# Density, formation energy, volume per atom and band gap for a set of crystals of space group R-3m that contain chlorine

We ran PBE calculations in Quantum ESPRESSO for 11 crystals of space group R-3m that contain chlorine and report their density, formation energy, volume per atom and band gap in the following table.

| crystal | density (g/cm³) | formation energy (eV/atom) | volume per atom (Å³) | band gap (eV) |
|---|---|---|---|---|
| SrCaCl4 | 2.733 | -2.4631 | 27.3 | 5.1 |
| KLaCl4 | 2.858 | -2.3072 | 31.0 | 4.2 |
| CsK3Cl4 | 2.333 | -1.9983 | 34.9 | 4.9 |
| K4NaCl5 | 1.946 | -1.9552 | 30.4 | 5.0 |
| KNaCl2 | 2.012 | -1.9025 | 27.4 | 5.0 |
| CsNaCl2 | 2.902 | -1.8695 | 32.4 | 4.6 |
| Na2Ti3Cl8 | 2.536 | -1.5455 | 23.8 | 0.0 |
| Na2Hf3Cl8 | 4.871 | -1.4260 | 22.7 | 0.0 |
| GePbCl4 | 4.367 | -0.9218 | 26.7 | 3.0 |
| Cd2AsCl | 5.626 | -0.3575 | 24.7 | 0.0 |
| In2PCl | 4.790 | -0.3332 | 25.7 | 0.0 |

In most cases, the crystal with the larger band gap has the lower formation energy. Against the tendency, the formation energy of KNaCl2 is higher than that of KLaCl4 (-1.9025 eV/atom against -2.3072 eV/atom), even though KNaCl2 has the larger band gap (5.0 eV against 4.2 eV). Splitting the table helps here: 4 crystals contain potassium, with a mean band gap of 4.8 eV, while the other crystals average 1.8 eV. Keep in mind that PBE usually gives band gaps that are smaller than measured.